**Results for crystals that contain molybdenum: heat capacity at 300 K, density and Grüneisen parameter**

For 8 crystals that contain molybdenum, we calculated the heat capacity at 300 K, density and Grüneisen parameter with PET-OMAD-S, using UPET 0.3.1. The results are collected in the table below.

\begin{tabular}{lrrr}
\hline
crystal & isobaric heat capacity at 300 K (J/(K·mol of atoms)) & density (g/cm³) & Grüneisen parameter at 300 K \\
\hline
IrMo (Pmma) & 23.88 & 16.47 & 2.128 \\
CuMo3 (Cu3Au type) & 23.81 & 10.22 & 2.180 \\
TiMo (CsCl type) & 23.76 & 7.82 & 1.771 \\
GaMo3 (Pm-3n) & 23.33 & 10.03 & 1.735 \\
Cr3Mo (Fm-3m) & 22.69 & 8.55 & 1.728 \\
SrMoO4 (I4\_1/a) & 19.54 & 4.77 & 1.165 \\
Ca2WMoO8 (I-4) & 19.30 & 5.28 & 1.298 \\
MoSi3C4 (P3m1) & 15.54 & 4.34 & 0.437 \\
\hline
\end{tabular}

Broadly, where the heat capacity at 300 K is higher, the Grüneisen parameter is larger too. The trend does not hold for IrMo and CuMo3. Although the heat capacity at 300 K of IrMo is higher (23.88 J/(K·mol of atoms) versus 23.81 J/(K·mol of atoms)), its Grüneisen parameter (2.128) is smaller than that of CuMo3 (2.180). At the top end of the Grüneisen parameter values sits CuMo3 with 2.180. At the bottom end is MoSi3C4 with 0.437.